### Table of Poisson's ratio, band gap, volume per atom and Debye temperature for crystals that contain tellurium

Listed below are 12 crystals that contain tellurium. For each, the Poisson's ratio, band gap, volume per atom and Debye temperature were obtained by calculation with PBEsol in the unnamed plane-wave code.

```
crystal              Poisson's ratio  band gap (eV)  volume per atom (Å³)  elastic Debye temperature (K)
Ga2CuAgTe3Se (Pc)              0.332            0.0                26.999                          205.3
MgZn5Te6 (P-31m)               0.418            0.0                23.391                          148.9
Pb8Te4Se3S (I4/mmm)            0.261            0.0                30.730                          193.9
ZnAu2GeTe4 (I-4)               0.348            0.0                29.282                          172.3
Zr2TeSe (Amm2)                 0.247            0.0                21.263                          362.2
Zn5Hg2Te6S (R3m)               0.323            0.0                28.412                          191.7
ThAsTe (P4/nmm)                0.292            0.0                26.416                          236.5
HgZnTe2 (P6_3mc)               0.328            0.0                31.105                          167.8
Th2AsPTe2 (P-4m2)              0.298            0.0                25.886                          239.7
RuTeSe (Pmn2_1)                0.255            0.5                20.221                          369.8
AlGaCu2Te4 (I-4)               0.301            0.7                26.797                          238.5
Zn4CdTeSe4 (R3m)               0.324            0.0                24.470                          233.2
```

Of all crystals listed, RuTeSe has the highest Debye temperature (369.8 K) and MgZn5Te6 the lowest (148.9 K). The Poisson's ratio and the Debye temperature tend to move in opposite directions across the table.

A counterexample is provided by AlGaCu2Te4 and Pb8Te4Se3S. The Poisson's ratio is 0.301 for AlGaCu2Te4 and 0.261 for Pb8Te4Se3S, so that of AlGaCu2Te4 is higher. The Debye temperature is 238.5 K for AlGaCu2Te4 and 193.9 K for Pb8Te4Se3S, so that of AlGaCu2Te4 is higher. Averaged over the 5 crystals that contain zinc, the Debye temperature is 182.8 K, compared with 263.7 K for the others.